The density of states near the Fermi level, lattice parameter c and density of 10 crystals of space group Pmm2 that contain silicon were calculated with rev-vdW-DF2, using CP2K, and are given in the table. Mean atomic mass is not a calculated result. It follows from the formula.

| crystal | mean atomic mass (u) | DOS within 0.2 eV of the Fermi level (states/eV per atom) | c (Å) | density (g/cm³) |
|---|---|---|---|---|
| SiPbC2 | 65 | 0.33 | 7.485 | 6.8 |
| SiSnC2 | 43 | 0.34 | 7.457 | 4.6 |
| ZrSiC2 | 36 | 0.40 | 6.196 | 4.7 |
| HfSiC2 | 58 | 0.36 | 6.098 | 7.7 |
| TiSiC2 | 25 | 0.40 | 5.907 | 3.7 |
| SnGeSiC | 58 | 0.31 | 5.706 | 5.1 |
| HfTiMo2Si4 | 66 | 0.53 | 5.243 | 7.0 |
| ZrHfTa2Si4 | 93 | 0.49 | 5.233 | 9.1 |
| HfTiW2Si4 | 88 | 0.46 | 5.229 | 9.4 |
| TiNbW2Si4 | 78 | 0.50 | 4.885 | 8.5 |

On the whole, density of states near the Fermi level runs against lattice parameter c: the larger the lattice parameter c, the lower the density of states near the Fermi level, with exceptions. ZrSiC2 and SnGeSiC go against this: ZrSiC2 has the larger lattice parameter c (6.196 Å against 5.706 Å) but the higher density of states near the Fermi level (0.40 states/eV per atom against 0.31 states/eV per atom). A further exception is HfTiMo2Si4 versus HfTiW2Si4. Despite the larger lattice parameter c of HfTiMo2Si4, 5.243 Å against 5.229 Å, its density of states near the Fermi level is higher, 0.53 states/eV per atom against 0.46 states/eV per atom. TiSiC2 5.907 Å, ZrSiC2 6.196 Å, HfSiC2 6.098 Å: going down the group, lattice parameter c shows no steady trend. Lattice parameter c is largest for SiPbC2 (7.485 Å) and smallest for TiNbW2Si4 (4.885 Å).